# Crystals that contain sulfur and their longitudinal speed of sound, Poisson's ratio and transverse speed of sound

The table below lists the longitudinal speed of sound, Poisson's ratio and transverse speed of sound of 11 crystals that contain sulfur. All values were calculated with PET-OMat-S in UPET 0.3.1.

```
crystal       structure  longitudinal speed of sound (km/s)  Poisson's ratio  transverse speed of sound (km/s)
MgPb4SeS4            Cm                                3.49            0.271                               2.0
Nb2GeS             Imm2                                6.10            0.292                               3.3
In2FeS4          spinel                                4.90            0.310                               2.6
MgZn2CdSe2S2         P2                                4.48            0.319                               2.3
CuInS2            I-42d                                4.59            0.330                               2.3
Zn2Cd6Se5S3          Cm                                3.84            0.340                               1.9
Hg4Se3S            P3m1                                2.90            0.345                               1.4
Cd4TeSe2S          Amm2                                3.46            0.352                               1.7
CdHgS2             P3m1                                3.53            0.356                               1.7
Co2SeS            P-6m2                                4.73            0.360                               2.2
Cd3PbSe2S2           Pm                                3.14            0.423                               1.1
```

The longitudinal speed of sound ranges from 2.90 km/s for Hg4Se3S to 6.10 km/s for Nb2GeS. The transverse speed of sound and the longitudinal speed of sound tend to increase together. The tendency does not hold for MgZn2CdSe2S2 and Co2SeS. Of the two, MgZn2CdSe2S2 has the higher transverse speed of sound, at 2.3 km/s compared with 2.2 km/s. Its longitudinal speed of sound, however, is lower: 4.48 km/s compared with 4.73 km/s. The mean longitudinal speed of sound is 3.72 km/s for the 7 crystals that contain selenium. It is 4.78 km/s for all other crystals in the table.